# Table of crystals that contain lithium with minimum optical phonon frequency and density

We calculated the minimum optical phonon frequency and density of 16 crystals that contain lithium. The method was PET-MAD-S 1.6. The calculations ran in UPET 0.3.1. Unlike the other values, the mean atomic mass is fixed by the formula.

<table>
<tr><th>crystal</th><th>structure</th><th>mean atomic mass (u)</th><th>min. optical phonon at Γ (cm⁻¹)</th><th>density (g/cm³)</th></tr>
<tr><td>LiTaO3</td><td>cubic perovskite</td><td>47.2</td><td>−231.11</td><td>6.451</td></tr>
<tr><td>LiGa2Ge</td><td>Heusler</td><td>54.8</td><td>77.48</td><td>5.158</td></tr>
<tr><td>LiCoO2</td><td>R-3m</td><td>24.5</td><td>229.40</td><td>5.082</td></tr>
<tr><td>Li2AgSb</td><td>Cmcm</td><td>60.9</td><td>44.49</td><td>4.883</td></tr>
<tr><td>LiSbSe2</td><td>Cm</td><td>71.7</td><td>−27.09</td><td>4.877</td></tr>
<tr><td>LiZnPTe4</td><td>I-4</td><td>87.7</td><td>36.00</td><td>4.623</td></tr>
<tr><td>LiCuHBr</td><td>P3m1</td><td>37.8</td><td>−533.41</td><td>4.185</td></tr>
<tr><td>LiInCuS3</td><td>Imm2</td><td>46.9</td><td>−189.11</td><td>4.141</td></tr>
<tr><td>Li3WBr6</td><td>Fm-3m</td><td>68.4</td><td>−163.07</td><td>4.105</td></tr>
<tr><td>LiZnAlF6</td><td>P312</td><td>23.7</td><td>144.66</td><td>3.967</td></tr>
<tr><td>Ca4Li2CdHg</td><td>R-3m</td><td>60.9</td><td>48.48</td><td>3.609</td></tr>
<tr><td>Li4CuF5</td><td>R-3m</td><td>18.6</td><td>−68.32</td><td>3.598</td></tr>
<tr><td>Li4CdP2</td><td>R-3m</td><td>28.9</td><td>70.46</td><td>2.500</td></tr>
<tr><td>LiMgC12</td><td>P6/mmm</td><td>12.5</td><td>105.79</td><td>2.430</td></tr>
<tr><td>LiAgB2H8</td><td>P3m1</td><td>12.0</td><td>−411.34</td><td>2.006</td></tr>
<tr><td>LiAlPCl</td><td>P6_3mc</td><td>25.1</td><td>−128.66</td><td>1.808</td></tr>
</table>

In this table the minimum optical phonon frequency and the mean atomic mass show no clear relation. Take the 3 crystals that contain copper. Their minimum optical phonon frequencies average −263.61 cm⁻¹. The remaining crystals average −15.73 cm⁻¹. No crystal in the table has a minimum optical phonon frequency above that of LiCoO2, which is 229.40 cm⁻¹. No crystal has one below that of LiCuHBr, which is −533.41 cm⁻¹. Check the phonon table for negative frequencies. Each one stands for an imaginary frequency. Their presence means that this form of the structure is not stable.